For 12 selenium vacancies in crystals that contain selenium I give here the defect formation energy and maximum shift of a host atom. The values come from my own calculations with rev-vdW-DF2, run in Quantum ESPRESSO.

```
crystal      crystal structure                                       defect  defect formation energy (eV)  max. shift of a host atom (Å)
Mo2TeSe3                  P3m1   Se vacancy (site 1 of 3), cell of 23 atoms                          3.25                           0.04
MoTeSe                   P-6m2                 Se vacancy, cell of 23 atoms                          3.44                           0.05
WMoSe4                   P-6m2  Se vacancy (next to 3 Mo), cell of 23 atoms                          3.06                           0.05
NbMoSe2S2                 P3m1   Se vacancy (site 2 of 4), cell of 35 atoms                          3.01                           0.06
NbW3Se7S                  P3m1   Se vacancy (site 6 of 7), cell of 35 atoms                          3.14                           0.08
GeBiSbSe4                  R3m  Se vacancy (next to 3 Sb), cell of 27 atoms                          1.61                           0.13
GaInSe2                   P3m1   Se vacancy (site 4 of 4), cell of 31 atoms                          2.79                           0.26
NbWTe2Se2                 P3m1  Se vacancy (next to 3 Nb), cell of 23 atoms                          2.67                           0.36
TaNbSeS3                  P3m1                 Se vacancy, cell of 23 atoms                          2.08                           0.41
TiMo3Te6Se2               P3m1  Se vacancy (next to 3 Mo), cell of 35 atoms                          3.20                           0.57
TiWSe4                   P-6m2  Se vacancy (next to 3 Ti), cell of 23 atoms                          1.49                           0.72
TiMoTe3Se                 P3m1                 Se vacancy, cell of 23 atoms                          1.85                           0.90
```

Of the crystals listed, the Se vacancy in MoTeSe has the highest defect formation energy, 3.44 eV, and the Se vacancy in TiWSe4 the lowest, 1.49 eV. A higher defect formation energy mostly goes with a smaller maximum shift of a host atom in this table.

The maximum shift of a host atom of the Se vacancy in TiMo3Te6Se2 is larger than that of the Se vacancy in GeBiSbSe4 (0.57 Å against 0.13 Å), even though the Se vacancy in TiMo3Te6Se2 has the higher defect formation energy (3.20 eV against 1.61 eV). Averaged over the 6 crystals that contain molybdenum, the defect formation energy comes to 2.97 eV, against 2.30 eV for the rest.

All defects here are neutral. Their energies refer to atoms exchanged with the pure elements.